The calculations covered 8 point defects in crystals that contain gallium. They were done in VASP with r2SCAN+D3(BJ). The table records the maximum shift of a host atom and maximum gap near the Fermi level for each.

\begin{tabular}{lrrrr}
\hline
crystal & crystal structure & defect & max. shift of a host atom (Å) & max. gap near the Fermi level (eV) \\
\hline
NbGaSe2S2 & Pm & Ga vacancy, cell of 23 atoms & 0.63 & 0.3 \\
GaGeTe & R-3m & Cu interstitial, cell of 25 atoms & 0.13 & 0.4 \\
Ga4Se3S & P3m1 & S vacancy, cell of 31 atoms & 0.11 & 0.5 \\
Ga4TeSe2S & P3m1 & S interstitial, cell of 33 atoms & 1.35 & 0.8 \\
GaInSe2 & R3m & In-on-Ga antisite, cell of 28 atoms & 0.16 & 0.9 \\
GaIn3Se3S & P3m1 & Ga interstitial, cell of 33 atoms & 0.27 & 1.0 \\
Ga2SeS & P-6m2 & Ga interstitial, cell of 33 atoms & 0.21 & 1.3 \\
GaInS2 & P6\_3mc & In-on-Ga antisite, cell of 32 atoms & 0.20 & 1.5 \\
\hline
\end{tabular}

In these crystals, the maximum shift of a host atom did not follow the maximum gap near the Fermi level in any clear way.